### Table of mean nearest-neighbour distance and Fermi velocity: crystals of space group P4/mmm

Below are 17 crystals of space group P4/mmm. Their mean nearest-neighbour distance and Fermi velocity come from PW91 calculations run in VASP 6.6.1. The mean atomic mass is read off the formula, so it does not depend on the calculations.

```json
[
  {"crystal": "Co3Pd", "mean nearest-neighbour distance (Å)": 2.50, "mean atomic mass (u)": 71, "mean Fermi velocity (×10⁵ m/s)": 2.87},
  {"crystal": "ZnFeO2", "mean nearest-neighbour distance (Å)": 2.14, "mean atomic mass (u)": 38, "mean Fermi velocity (×10⁵ m/s)": 1.95},
  {"crystal": "AlCo2Mo", "mean nearest-neighbour distance (Å)": 2.55, "mean atomic mass (u)": 60, "mean Fermi velocity (×10⁵ m/s)": 2.30},
  {"crystal": "WMo3", "mean nearest-neighbour distance (Å)": 2.74, "mean atomic mass (u)": 118, "mean Fermi velocity (×10⁵ m/s)": 4.67},
  {"crystal": "MnAl2Co", "mean nearest-neighbour distance (Å)": 2.51, "mean atomic mass (u)": 42, "mean Fermi velocity (×10⁵ m/s)": 3.02},
  {"crystal": "Be2PtRu", "mean nearest-neighbour distance (Å)": 2.42, "mean atomic mass (u)": 79, "mean Fermi velocity (×10⁵ m/s)": 4.78},
  {"crystal": "Ti3W", "mean nearest-neighbour distance (Å)": 2.75, "mean atomic mass (u)": 82, "mean Fermi velocity (×10⁵ m/s)": 2.93},
  {"crystal": "CuW", "mean nearest-neighbour distance (Å)": 2.63, "mean atomic mass (u)": 124, "mean Fermi velocity (×10⁵ m/s)": 5.09},
  {"crystal": "TiAlCo2", "mean nearest-neighbour distance (Å)": 2.52, "mean atomic mass (u)": 48, "mean Fermi velocity (×10⁵ m/s)": 2.74},
  {"crystal": "PdPt3", "mean nearest-neighbour distance (Å)": 2.80, "mean atomic mass (u)": 173, "mean Fermi velocity (×10⁵ m/s)": 3.06},
  {"crystal": "Al2Rh", "mean nearest-neighbour distance (Å)": 2.55, "mean atomic mass (u)": 52, "mean Fermi velocity (×10⁵ m/s)": 7.20},
  {"crystal": "CaCuO2", "mean nearest-neighbour distance (Å)": 2.08, "mean atomic mass (u)": 34, "mean Fermi velocity (×10⁵ m/s)": 6.50},
  {"crystal": "Cd2AsH", "mean nearest-neighbour distance (Å)": 2.40, "mean atomic mass (u)": 75, "mean Fermi velocity (×10⁵ m/s)": 7.66},
  {"crystal": "Nb2CuRu", "mean nearest-neighbour distance (Å)": 2.75, "mean atomic mass (u)": 88, "mean Fermi velocity (×10⁵ m/s)": 3.19},
  {"crystal": "SrFeO2", "mean nearest-neighbour distance (Å)": 2.39, "mean atomic mass (u)": 44, "mean Fermi velocity (×10⁵ m/s)": 1.54},
  {"crystal": "GaInBi2", "mean nearest-neighbour distance (Å)": 3.29, "mean atomic mass (u)": 151, "mean Fermi velocity (×10⁵ m/s)": 9.59},
  {"crystal": "LiBi", "mean nearest-neighbour distance (Å)": 3.19, "mean atomic mass (u)": 108, "mean Fermi velocity (×10⁵ m/s)": 13.20}
]
```

Crystals with a larger mean nearest-neighbour distance mostly have a higher mean atomic mass as well, though not in every case. This does not hold for TiAlCo2 against Cd2AsH. With 2.52 Å its mean nearest-neighbour distance is larger than the 2.40 Å of Cd2AsH, but its mean atomic mass is lower: 48 u compared with 75 u. No crystal here has a mean nearest-neighbour distance above that of GaInBi2, which is 3.29 Å, and none has one below that of CaCuO2, which is 2.08 Å.